**Fermi velocity and density of states near the Fermi level of crystals of space group P6_3/mmc**

For 9 crystals of space group P6_3/mmc we calculated the Fermi velocity and density of states near the Fermi level with PBE, using FLEUR, and collected the results in the table below. The structures used here are not relaxed with the same method. They were relaxed earlier with PBEsol. The column with the mean atomic mass was not calculated. It is simply worked out from the chemical formula.

| crystal | mean Fermi velocity (×10⁵ m/s) | DOS within 0.2 eV of the Fermi level (states/eV per atom) | mean atomic mass (u) |
|---|---|---|---|
| Ag | 13.59 | 0.3 | 107.9 |
| Cu | 10.22 | 0.3 | 63.5 |
| CrP | 2.08 | 0.8 | 41.5 |
| Al | 12.66 | 0.4 | 27.0 |
| NiO | 2.57 | 1.1 | 37.3 |
| Au | 13.04 | 0.3 | 197.0 |
| TaC | 6.53 | 0.4 | 96.5 |
| Ir | 5.70 | 1.0 | 192.2 |
| Pd | 2.37 | 2.2 | 106.4 |

Ag has the highest Fermi velocity in the table, at 13.59 ×10⁵ m/s. The lowest Fermi velocity belongs to CrP, at 2.08 ×10⁵ m/s. Across the table, a higher Fermi velocity tends to go with a lower density of states near the Fermi level. NiO and CrP are an example where the tendency fails: the Fermi velocity of NiO is higher (2.57 ×10⁵ m/s against 2.08 ×10⁵ m/s), and still its density of states near the Fermi level, 1.1 states/eV per atom, is higher than the 0.8 states/eV per atom found for CrP.